# Minimum direct gap, effective electron mass and effective hole mass of crystals of three elements

The table lists the minimum direct gap, effective electron mass and effective hole mass of 6 crystals of three elements, calculated with BLYP in VASP. Structural relaxation had been carried out beforehand with r2SCAN.

```
crystal	minimum direct gap (eV)	electron mass (mₑ)	hole mass (mₑ)
ThTi2O6 (C2/c)	3.358	3.07	2.456
YNbO4 (P2/c)	3.758	2.00	1.827
KSbS2 (C2/c)	1.708	0.49	0.953
LiNbS3 (R3c)	1.106	0.77	0.832
Mg6Se5S (R3)	2.853	0.21	0.652
Zn6Se5S (R3)	1.425	0.11	0.303
```

For most crystals in the table, a larger effective electron mass corresponds to a larger effective hole mass. LiNbS3 has a larger effective electron mass than KSbS2 (0.77 mₑ against 0.49 mₑ), but its effective hole mass is smaller (0.832 mₑ against 0.953 mₑ). ThTi2O6 has the largest effective hole mass (2.456 mₑ) and Zn6Se5S the smallest (0.303 mₑ).